Calculations with PBEsol, carried out in VASP, provided the mean nearest-neighbour distance and formation energy of the 13 crystals of four elements given in the table. No conclusion about the synthesis of all of these crystals can be drawn from calculations of this type, and some of them have been described only on paper.

| crystal | structure | mean nearest-neighbour distance (Å) | formation energy (eV/atom) |
|---|---|---|---|
| SbAsTe2S | R3m | 2.79 | 0.034 |
| FeCo2Ni2Pd3 | Pm | 2.51 | 0.029 |
| Al2In3SbP4 | Cm | 2.46 | −0.257 |
| TaWMo3As5 | P3m1 | 2.55 | −0.269 |
| LuYOs4Si4 | Cmmm | 2.53 | −0.722 |
| Mg2Hg2SeS3 | P3m1 | 2.51 | −0.768 |
| Ta2SnPbS4 | P-6m2 | 2.56 | −0.936 |
| NiSnBi2O6 | R3 | 2.10 | −1.276 |
| SrCuPbO3 | Imm2 | 2.13 | −1.542 |
| Li2SbAsO6 | R3 | 1.91 | −1.728 |
| Sr3Cu2PbO6 | P-1 | 2.12 | −1.872 |
| HfTiPb2O6 | Pmm2 | 2.04 | −2.530 |
| LuTa2AlO8 | Immm | 1.96 | −3.089 |

The largest mean nearest-neighbour distance in the table is found for SbAsTe2S, at 2.79 Å, and the smallest for Li2SbAsO6, at 1.91 Å. Where the mean nearest-neighbour distance is larger, the formation energy is mostly higher too. This trend is not followed by Ta2SnPbS4 and Al2In3SbP4. For Ta2SnPbS4, the mean nearest-neighbour distance is 2.56 Å and the formation energy is −0.936 eV/atom, while for Al2In3SbP4 they are 2.46 Å and −0.257 eV/atom. Thus the mean nearest-neighbour distance of Ta2SnPbS4 is larger, but its formation energy is lower. A further exception is found for TaWMo3As5 and FeCo2Ni2Pd3: TaWMo3As5 has the larger mean nearest-neighbour distance of the two (2.55 Å against 2.51 Å), yet its formation energy (−0.269 eV/atom) is lower than that of FeCo2Ni2Pd3 (0.029 eV/atom).